Films with (11-20) faces compared by surface energy and band gap

For 8 films with (11-20) faces, we calculated the surface energy and band gap with LDA in GPAW, and the results are listed in the table.

| crystal | crystal structure | film | surface energy (J/m²) | band gap (eV) |
|---|---|---|---|---|
| BaSi2(11-20) | P6/mmm | 4.1 Å | 0.74 | 0.000 |
| PtBi(11-20) | NiAs type | 8.7 Å | 0.90 | 0.000 |
| ZrB2(11-20) | P6/mmm | 9.4 Å | 4.02 | 0.000 |
| AlIr(11-20) | R-3m | 5.6 Å | 2.45 | 0.000 |
| InAlSb2(11-20) | R3m | 11.1 Å | 0.60 | 0.536 |
| BP(11-20) | wurtzite | 7.9 Å | 2.03 | 0.970 |
| Mg2SeS(11-20) | R3m | 6.1 Å | 0.66 | 2.694 |
| NaCNO(11-20) | R3m | 3.5 Å | 0.27 | 4.948 |

Of all the crystals listed, ZrB2(11-20) has the highest surface energy (4.02 J/m²) and NaCNO(11-20) the lowest (0.27 J/m²). As a rule, the crystals with a larger band gap have a lower surface energy, though the rule is not strict. The tendency does not hold everywhere. Take BP(11-20) and BaSi2(11-20): BP(11-20) has the larger band gap, 0.970 eV against 0.000 eV, but its surface energy of 2.03 J/m² is higher than the 0.74 J/m² of BaSi2(11-20).